### Listing of density of states near the Fermi level and maximum atomic spin moment for films with (001) faces

We calculate density of states near the Fermi level and maximum atomic spin moment for 10 films with (001) faces with LDA, using SIESTA, and list them below. Structure relaxation precedes these calculations and uses PBEsol.

| crystal | crystal structure | film | DOS within 0.2 eV of the Fermi level (states/eV per atom) | max. spin moment of an atom (μB) |
|---|---|---|---|---|
| Co2NiCu2(001) | Immm | 18.6 Å | 1.2 | 1.75 |
| AlCoRu(001) | Cmcm | 6.4 Å | 1.6 | 1.31 |
| CoRh(001) | P2/m | 12.6 Å | 1.7 | 1.70 |
| Co5Ni(001) | P2/m | 6.0 Å | 1.4 | 1.65 |
| CoRuSi2(001) | P2_1 | 13.7 Å | 0.6 | 0.32 |
| MnSe2(001) | Pa-3 | 8.7 Å | 0.7 | 3.24 |
| V4GaS8(001) | F-43m | 9.6 Å | 0.7 | 0.60 |
| Cr3Se4(001) | C2/m | 11.2 Å | 0.5 | 3.50 |
| Fe2Si(001) | I4/mmm | 13.2 Å | 1.0 | 2.25 |
| SrNiO2(001) | Cmcm | 5.6 Å | 0.8 | 0.66 |

The highest density of states near the Fermi level belongs to CoRh(001) (1.7 states/eV per atom), the lowest to Cr3Se4(001) (0.5 states/eV per atom). In this set, densities of states near the Fermi level do not follow maximum atomic spin moments in any clear way. Of the crystals listed, 5 contain cobalt. Their mean density of states near the Fermi level is 1.3 states/eV per atom, that of the others 0.7 states/eV per atom.